Table of calculated mean nearest-neighbour distance and longitudinal speed of sound for crystals that contain strontium

For 16 crystals that contain strontium, the mean nearest-neighbour distance and longitudinal speed of sound were calculated with PET-OMAD-S. The calculations were performed with UPET, and the results are collected in the table.

\begin{tabular}{lrr}
\hline
crystal & mean nearest-neighbour distance (Å) & longitudinal speed of sound (km/s) \\
\hline
Sr2CaTe3 (P-3m1) & 3.23 & 3.703 \\
SrMg2InGe (I4mm) & 2.87 & 4.234 \\
BaSrAl8 (C2/m) & 2.81 & 4.889 \\
SrCa3Pb12 (Im-3m) & 3.42 & 2.481 \\
SrAl2Bi2 (P6\_3/mmc) & 2.83 & 3.423 \\
SrCu2O2 (I4\_1/amd) & 1.95 & 4.353 \\
BaSrPb6 (Fm-3m) & 3.53 & 2.389 \\
BaSrCl4 (P4/mmm) & 3.04 & 3.860 \\
Ba3SrS4 (Pm-3m) & 3.13 & 4.323 \\
Sr6TiO8 (Fm-3m) & 2.27 & 6.205 \\
SrIF (P4/nmm) & 2.78 & 2.869 \\
Sr6ZrO8 (Fm-3m) & 2.34 & 5.832 \\
BaSr3S4 (Pm-3m) & 3.04 & 4.772 \\
SrCa5 (C2/m) & 3.88 & 3.796 \\
BaSrHf2O6 (P4/mmm) & 2.22 & 6.079 \\
BaSrBi6 (P4/mmm) & 3.52 & 2.709 \\
\hline
\end{tabular}

Where the mean nearest-neighbour distance is larger, the longitudinal speed of sound is mostly lower. Counter to this tendency, the longitudinal speed of sound of Ba3SrS4 (4.323 km/s) is higher than that of SrIF (2.869 km/s), even though the mean nearest-neighbour distance of Ba3SrS4 is larger (3.13 Å vs 2.78 Å). The largest mean nearest-neighbour distance in the table is found for SrCa5, at 3.88 Å, and the smallest for SrCu2O2, at 1.95 Å. For BaSrAl8 and SrIF, nearly identical mean nearest-neighbour distances (2.81 Å vs 2.78 Å) are accompanied by distinctly different longitudinal speeds of sound (4.889 km/s vs 2.869 km/s).